This table gives calculated maximum atomic spin moment and volume per atom for 18 crystals that contain zirconium. The calculations used PBE and were run in VASP.

| crystal | max. spin moment of an atom (μB) | volume per atom (Å³) |
|---|---|---|
| ZrCo3B3C (P6_3/m) | 0.00 | 9.0 |
| Zr2TiNbO8 (P-4m2) | 0.39 | 11.0 |
| ZrTi2PbO6 (R32) | 0.72 | 12.1 |
| ZrTi2Co3P3 (Ima2) | 0.00 | 12.9 |
| Ce2ZrZnO6 (Fm-3m) | 0.98 | 13.4 |
| ZrAl6Fe6 (Immm) | 1.81 | 13.7 |
| Zr2V12Fe5 (R-3m) | 2.04 | 14.1 |
| Zr2Co3Os (R-3m) | 0.38 | 14.5 |
| Zr3FeRu2As3 (Ima2) | 1.95 | 16.4 |
| Zr2CoGe4 (Cmcm) | 0.00 | 17.2 |
| Zr3NbNi2 (Fd-3m) | 0.00 | 18.0 |
| Zr4MnP (P4/mcc) | 1.71 | 19.0 |
| Zr3Ni3Sb4 (I-43d) | 0.00 | 19.0 |
| Zr18FeCo4Si4 (Pm) | 1.56 | 19.1 |
| Zr18Ni2SiGe3 (Pmmm) | 0.00 | 20.1 |
| Zr9FeMo4 (P6_3/mmc) | 0.00 | 20.1 |
| Zr4Mn2In5 (P2/m) | 1.62 | 21.1 |
| Zr5CoSb9 (P4/n) | 0.00 | 23.2 |

Taken as a group, the 5 crystals that contain iron average 1.47 μB in maximum atomic spin moment. The others average 0.45 μB. Knowing the maximum atomic spin moment of a crystal in this table gives little indication of its volume per atom.